## Calculated density and mean nearest-neighbour distance of crystals of space group P31m

For 14 crystals of space group P31m we have calculated the density and mean nearest-neighbour distance with PET-MAD-S 1.6, using UPET, and the results are collected in the following table.

```
crystal        density (g/cm³)  mean nearest-neighbour distance (Å)
Ga2InB3P3N3               4.69                               1.7945
GaIn2B3P3N3               4.91                               1.8056
Ta2NbV3N6                 8.14                               1.9160
Sc2AlIn3N6                5.30                               2.0271
AlMoC                     6.25                               2.0684
Sc6AsN5                   3.63                               2.1356
Ga6As5N                   5.46                               2.2443
Pt6Si2Ge                 15.80                               2.4309
Zn6Te3Se2S                5.33                               2.4584
Mg6SeS5                   2.29                               2.4614
Ga5SbAs6                  5.15                               2.4895
SiGe6Sn5                  5.32                               2.5496
Cd3Hg3TeSe2S3             6.42                               2.5991
Al3Ga2InSb6               4.89                               2.6776
```

The density and the mean nearest-neighbour distance do not appear to be related in any clear way for these crystals.